# Comparison of density of states near the Fermi level and Fermi velocity across crystals with the rock-salt structure

The table below lists the density of states near the Fermi level and Fermi velocity of 7 crystals with the rock-salt structure, as calculated with MS2 in VASP 6.6.1. All structures used here had been relaxed beforehand, with PBEsol. No calculation is needed for the mean atomic mass, which is determined by the formula of each crystal.

| crystal | mean atomic mass (u) | DOS within 0.2 eV of the Fermi level (states/eV per atom) | mean Fermi velocity (×10⁵ m/s) |
|---|---|---|---|
| CrN | 33.0 | 0.6 | 2.4 |
| VN | 32.5 | 0.8 | 4.5 |
| MoN | 55.0 | 0.8 | 6.2 |
| HgSe | 139.8 | 0.5 | 6.6 |
| TiN | 30.9 | 0.4 | 7.6 |
| NbN | 53.5 | 0.4 | 9.2 |
| TaC | 96.5 | 0.3 | 9.9 |

- The Fermi velocity ranges from 2.4 ×10⁵ m/s for CrN to 9.9 ×10⁵ m/s for TaC.
- A tendency can be seen in the table: where the Fermi velocity is higher, the density of states near the Fermi level is usually lower.
- If MoN is compared with CrN, the tendency is seen to be reversed. The Fermi velocity of MoN (6.2 ×10⁵ m/s) is higher than that of CrN (2.4 ×10⁵ m/s), whereas its density of states near the Fermi level (0.8 states/eV per atom) is higher than that of CrN (0.6 states/eV per atom).